**Elastic constant C44 and maximum zone-centre phonon frequency without LO shift of crystals of space group I-4m2 that contain lead**

This page collects 8 crystals of space group I-4m2 that contain lead together with their elastic constant C44 and maximum zone-centre phonon frequency without LO shift, which we calculated with MACE-MPA-0 using MACE.

```
crystal    C44 (GPa)  max. phonon at Γ, no LO shift (cm⁻¹)
HfSi2PbO8         71                                   918
Si9Pb             36                                   413
Si4Pb             28                                   398
Ge4Pb             27                                   241
Si2Ge3Pb          24                                   301
Ge5Sn2Pb3         18                                   178
Ge3SnPb2          17                                   170
ScPbSe2I           9                                   212
```

On the whole, the maximum zone-centre phonon frequency without LO shift follows the elastic constant C44: where the elastic constant C44 is higher, the maximum zone-centre phonon frequency without LO shift tends to be higher too. One exception to this is Ge4Pb, which has a higher elastic constant C44 than Si2Ge3Pb (27 GPa against 24 GPa), yet its maximum zone-centre phonon frequency without LO shift of 241 cm⁻¹ is lower than the 301 cm⁻¹ of Si2Ge3Pb.

Looking at the maximum zone-centre phonon frequency without LO shift, the values span from 170 cm⁻¹ for Ge3SnPb2 to 918 cm⁻¹ for HfSi2PbO8. Splitting the table helps here: the 4 crystals that contain silicon reach a mean maximum zone-centre phonon frequency without LO shift of 508 cm⁻¹, and the remaining ones 200 cm⁻¹.